Here are the volume per atom, longitudinal speed of sound and shear modulus I calculated for 21 crystals that contain caesium, using PET-OMat-S as implemented in UPET 0.3.1.

| crystal | structure | volume per atom (Å³) | longitudinal speed of sound (km/s) | shear modulus (GPa) |
|---|---|---|---|---|
| CsBiO3 | cubic perovskite | 17.3 | 4.61 | 58.2 |
| CsAlC2O6 | R-3 | 13.5 | 5.36 | 29.9 |
| CsMnF3 | cubic perovskite | 17.0 | 4.48 | 28.9 |
| Cs2TlNiF6 | Fm-3m | 18.3 | 3.66 | 22.7 |
| Cs2RbGa9 | I-4m2 | 26.8 | 3.36 | 21.5 |
| Cs2NaInF6 | Fm-3m | 18.6 | 3.46 | 16.9 |
| CsBi2 | cubic Laves | 39.6 | 2.51 | 13.6 |
| CsCaCl3 | cubic perovskite | 32.7 | 3.84 | 13.3 |
| CsF | rock salt | 28.6 | 2.79 | 10.0 |
| CsRbInAgCl6 | F-43m | 29.9 | 3.17 | 8.9 |
| Cs2ZnPbBr6 | P4/mmm | 37.8 | 2.59 | 8.1 |
| CsPbBr3 | cubic perovskite | 43.3 | 2.55 | 8.0 |
| Cs2SnPbI3Cl3 | Pmmm | 44.3 | 2.62 | 7.6 |
| Cs3K3ZnSe4 | P6_3mc | 37.8 | 2.63 | 6.8 |
| Cs2HfPCl | P-6m2 | 39.9 | 2.90 | 6.5 |
| CsKTe3 | Cmc2_1 | 44.1 | 2.13 | 5.4 |
| CsLi2AuS2 | C2/m | 32.6 | 2.24 | 5.4 |
| Cs2Cu2IBr5 | Fmm2 | 34.6 | 2.01 | 5.3 |
| Cs4Sb3As3 | Cm | 46.8 | 2.04 | 5.1 |
| Cs3SbAsI9 | P3m1 | 47.9 | 1.75 | 4.0 |
| Cs3As2I9 | P-3m1 | 46.1 | 1.57 | 3.5 |

The volume per atom ranges from 13.5 Å³ for CsAlC2O6 up to 47.9 Å³ for Cs3SbAsI9. The volume per atom and the shear modulus broadly run against each other here, so that a larger volume per atom usually comes with a lower shear modulus. Not every pair fits, though. CsBi2 has a volume per atom of 39.6 Å³ and CsLi2AuS2 one of 32.6 Å³, so CsBi2 is the one with the larger volume per atom, and still its shear modulus of 13.6 GPa is higher than the 5.4 GPa of CsLi2AuS2.